**Computed surface energy and mean nearest-neighbour distance for films that contain nickel**

Calculated values of surface energy and mean nearest-neighbour distance for 17 films that contain nickel are collected in the table. All calculations used EAM and were run in LAMMPS.

\begin{tabular}{lrrrr}
\hline
crystal & crystal structure & film & surface energy (J/m²) & mean nearest-neighbour distance (Å) \\
\hline
Al3Ni2(0001) & P-3m1 & 14.6 Å & 1.364 & 2.431 \\
NiPd(11-20) & R-3m & 6.7 Å & 1.768 & 2.543 \\
Co2Ni2Cu(001) & Immm & 6.2 Å & 2.285 & 2.478 \\
CoNiPd(110) & I4mm & 9.2 Å & 1.768 & 2.502 \\
FeCoNi(100) & Imm2 & 4.9 Å & 2.016 & 2.452 \\
NiAg(11-20) & WC type & 5.4 Å & 1.207 & 2.525 \\
CoNi2Pd(010) & C2/m & 5.2 Å & 1.927 & 2.479 \\
Ni2Cu3(001) & Immm & 6.3 Å & 2.908 & 2.500 \\
FeNi3(100) & Pmmn & 6.0 Å & 1.573 & 2.427 \\
Fe3Ni2(001) & C2/m & 16.5 Å & 1.945 & 2.467 \\
Fe2Ni5(100) & C2/m & 15.0 Å & 1.991 & 2.429 \\
NiCu2Pt(010) & Cm & 6.6 Å & 2.355 & 2.508 \\
FeNi(110) & P4/mmm & 8.8 Å & 1.903 & 2.429 \\
NiCu(110) & P4/mmm & 14.2 Å & 2.670 & 2.498 \\
Fe3Co2Ni(010) & Cmmm & 11.7 Å & 1.723 & 2.441 \\
Ni2PdPt(110) & Pmmm & 8.7 Å & 1.960 & 2.542 \\
NiAu(001) & C2/m & 12.9 Å & 1.326 & 2.584 \\
\hline
\end{tabular}

NiAu(001) has the largest mean nearest-neighbour distance in the table, at 2.584 Å, and FeNi3(100) the smallest, at 2.427 Å. No consistent trend links the mean nearest-neighbour distance to the surface energy here.